For each of 7 crystals that contain nickel, the mean nearest-neighbour distance, density of states near the Fermi level and density were calculated with SOGGA in VASP 6.6.1 and entered in the table below.

```
crystal	structure	mean nearest-neighbour distance (Å)	DOS within 0.2 eV of the Fermi level (states/eV per atom)	density (g/cm³)
NiCu2Sn	Amm2	2.558	0.430	9.6
Al4CoNi2Ir	Pmmm	2.477	0.451	8.2
Al4CoNi2Cu	Pmmm	2.470	0.476	6.1
NiSe	NiAs type	2.453	0.587	7.9
TiNiGe	P-62m	2.443	0.657	7.4
TaVNi6	Pmm2	2.448	0.759	10.8
CoNi3	Cu3Au type	2.442	1.506	9.5
```

No crystal in the table exceeds CoNi3 in density of states near the Fermi level (1.506 states/eV per atom), and none falls below NiCu2Sn (0.430 states/eV per atom). Sorting the table by density of states near the Fermi level shows the mean nearest-neighbour distance decreasing for the most part. TaVNi6 and TiNiGe do not fit the pattern. With 0.759 states/eV per atom, TaVNi6 has a higher density of states near the Fermi level than TiNiGe with 0.657 states/eV per atom, yet the mean nearest-neighbour distance of TaVNi6 (2.448 Å) is larger than that of TiNiGe (2.443 Å).